## Table: lattice parameter a, Fermi velocity and density of states near the Fermi level of crystals of space group F-43m

The table lists the lattice parameter a, Fermi velocity and density of states near the Fermi level of 14 crystals of space group F-43m, calculated with revTPSS in VASP. The mean atomic mass is computed from the formula and is not an output of the calculations.

| crystal | a (Å) | mean Fermi velocity (×10⁵ m/s) | mean atomic mass (u) | DOS within 0.2 eV of the Fermi level (states/eV per atom) |
|---|---|---|---|---|
| Fe2CoSn | 5.89 | 3.327 | 72.3 | 0.68 |
| Li2InAu | 6.42 | 10.816 | 81.4 | 0.30 |
| Li2InAg | 6.47 | 10.504 | 59.1 | 0.32 |
| Fe2CoPb | 6.00 | 3.113 | 94.5 | 0.80 |
| Fe2CoSi | 5.54 | 4.580 | 49.7 | 0.34 |
| Li2InRh | 6.23 | 7.575 | 57.9 | 0.35 |
| Ag2HgBi | 7.02 | 7.773 | 156.3 | 0.58 |
| GaFe2Co | 5.64 | 2.686 | 60.1 | 0.82 |
| Ag2HgSi | 6.58 | 7.336 | 111.1 | 0.47 |
| Ag2HgGe | 6.66 | 8.339 | 122.2 | 0.42 |
| Fe2CoGe | 5.64 | 3.966 | 60.8 | 0.44 |
| Li2InPt | 6.29 | 9.112 | 80.9 | 0.34 |
| TiAlWMo | 6.27 | 2.535 | 88.7 | 1.02 |
| Ag2HgSn | 6.86 | 9.745 | 133.8 | 0.41 |

In general, a higher density of states near the Fermi level goes with a lower Fermi velocity in this table. Ag2HgGe is an exception to this: its density of states near the Fermi level is higher than that of Fe2CoSi (0.42 states/eV per atom against 0.34 states/eV per atom), yet its Fermi velocity is higher (8.339 ×10⁵ m/s against 4.580 ×10⁵ m/s). A further case concerns Ag2HgBi and Fe2CoGe. Here Ag2HgBi has the higher density of states near the Fermi level, 0.58 states/eV per atom against 0.44 states/eV per atom for Fe2CoGe, and its Fermi velocity (7.773 ×10⁵ m/s) is still higher than that of Fe2CoGe (3.966 ×10⁵ m/s). Averaged over the 5 crystals that contain iron, the Fermi velocity is 3.534 ×10⁵ m/s. For the rest of the table the mean is 8.193 ×10⁵ m/s.